For 7 crystals of three elements, density, band gap and effective electron mass were calculated with PBE+D3 in GPAW 26.7.0 and are given in the table.

\begin{tabular}{lrrr}
\hline
crystal & density (g/cm³) & band gap (eV) & electron mass (mₑ) \\
\hline
Cd2PbTe3 (P3m1) & 5.89 & 1.020 & 0.198 \\
Zn2TeS (R3m) & 5.08 & 0.361 & 0.121 \\
BaClF (P4/nmm) & 4.48 & 5.426 & 0.563 \\
CsGeBr3 (R3m) & 4.13 & 0.999 & 0.195 \\
SrClF (P4/nmm) & 3.93 & 5.921 & 0.574 \\
KBrO3 (R3m) & 3.15 & 3.561 & 0.694 \\
K2SiF6 (Fm-3m) & 2.71 & 7.393 & 0.568 \\
\hline
\end{tabular}

A tendency showed between band gap and effective electron mass: the two mostly rose together. The comparison of K2SiF6 with KBrO3 ran the other way. With 7.393 eV against 3.561 eV, K2SiF6 had the larger band gap, yet its effective electron mass of 0.568 mₑ was smaller than the 0.694 mₑ of KBrO3.

Averaged over the 3 crystals that contain fluorine, the effective electron mass was 0.568 mₑ. For the rest it was 0.302 mₑ. In effective electron mass, the table spanned 0.121 mₑ (Zn2TeS) to 0.694 mₑ (KBrO3).